The following table collects lattice parameter b, Poisson's ratio, formation energy and shear modulus for 7 crystals of space group Pm that contain selenium. These are calculated values, obtained with SevenNet-0+D3(BJ) using SevenNet 0.13.0.

<table>
<tr><th>crystal</th><th>b (Å)</th><th>Poisson's ratio</th><th>formation energy (eV/atom)</th><th>shear modulus (GPa)</th></tr>
<tr><td>HfSn3SeS7</td><td>3.6816</td><td>0.27</td><td>−0.80</td><td>17</td></tr>
<tr><td>Mo4Te3Se5</td><td>3.3703</td><td>0.36</td><td>−0.58</td><td>17</td></tr>
<tr><td>GaIn3Se2S2</td><td>3.8634</td><td>0.31</td><td>−0.56</td><td>14</td></tr>
<tr><td>Ga3In5Se5S3</td><td>3.8561</td><td>0.32</td><td>−0.56</td><td>14</td></tr>
<tr><td>Sb8Se3S9</td><td>3.8773</td><td>0.31</td><td>−0.37</td><td>13</td></tr>
<tr><td>GaIn3Se4</td><td>3.9557</td><td>0.32</td><td>−0.51</td><td>13</td></tr>
<tr><td>Sb4SeS3I4</td><td>4.0571</td><td>0.32</td><td>−0.54</td><td>9</td></tr>
</table>

Crystals with a higher formation energy tend to have a lower shear modulus. We should not read too much into this tendency. For Sb8Se3S9 the formation energy is −0.37 eV/atom and for Sb4SeS3I4 it is −0.54 eV/atom, so Sb8Se3S9 has the higher formation energy. Its shear modulus, however, is higher, at 13 GPa against 9 GPa. The formation energy of Sb8Se3S9, −0.37 eV/atom, is the highest in the table, while that of HfSn3SeS7, −0.80 eV/atom, is the lowest.

Whether all of these crystals can be made is a question that calculations of this kind leave open, and some of them exist only on paper.